## Worked example: Fermi velocity, density of states near the Fermi level and lattice parameter a for crystals with the Heusler structure

Below are 6 crystals with the Heusler structure. Their Fermi velocity, density of states near the Fermi level and lattice parameter a were computed at the PBE+D3(BJ) level with CP2K 2026.2.

```
crystal,mean Fermi velocity (×10⁵ m/s),DOS within 0.2 eV of the Fermi level (states/eV per atom),a (Å)
Ca2LiGa,3.513,0.564,7.38
Ca2LiIn,3.741,0.551,7.61
Ca2LiTl,3.699,0.510,7.60
LiInAg2,12.728,0.269,6.52
LiAlAg2,12.380,0.264,6.22
MgZn2Ag,13.075,0.238,6.36
```

The lattice parameter a ranges from 6.22 Å for LiAlAg2 to 7.61 Å for Ca2LiIn. So Ca2LiIn has the largest value, and LiAlAg2 has the smallest. A tendency appears when we sort by the density of states near the Fermi level. As the density of states near the Fermi level becomes higher, the lattice parameter a mostly becomes larger.

An example against the trend is Ca2LiGa compared with Ca2LiIn. With 0.564 states/eV per atom against 0.551 states/eV per atom, Ca2LiGa has the higher density of states near the Fermi level. Its lattice parameter a, however, is smaller: 7.38 Å against 7.61 Å. Look at Ca2LiGa 7.38 Å, Ca2LiIn 7.61 Å, Ca2LiTl 7.60 Å. The crystals differ only in one element, which descends its group. The lattice parameter a neither rises nor falls all the way.